### Summary of ionisation energy and minimum direct gap for films that contain zinc

The following table gives ionisation energy and minimum direct gap for 6 films that contain zinc. These are calculated values, obtained with VASP 6.6.1 at the PBEsol level. All structures were first relaxed at the LDA level.

| crystal | crystal structure | film | ionisation energy (eV) | minimum direct gap (eV) |
|---|---|---|---|---|
| ZnS(10-10) | P6_3mc | 4.3 Å | 4.9 | 0.81 |
| ZnGeAs2(110) | – | 8 Å, As at the surface | 4.9 | 0.87 |
| Zn2AsBr(11-20) | R3m | 10.1 Å | 5.0 | 0.79 |
| Zn2Ge2As3P(110) | – | 8 Å, P at the surface | 5.0 | 0.88 |
| Zn3Cd2Se2S3(11-20) | R3m | 7.9 Å | 6.0 | 2.10 |
| InGaZnO4(11-20) | R3m | 8.2 Å | 6.0 | 1.63 |

The minimum direct gap ranges from 0.79 eV for Zn2AsBr(11-20) to 2.10 eV for Zn3Cd2Se2S3(11-20). Crystals whose minimum direct gap is larger mostly show a higher ionisation energy as well. This does not hold for every pair. ZnGeAs2(110) has the larger minimum direct gap (0.87 eV against 0.79 eV for Zn2AsBr(11-20)), yet its ionisation energy is lower: 4.9 eV against 5.0 eV.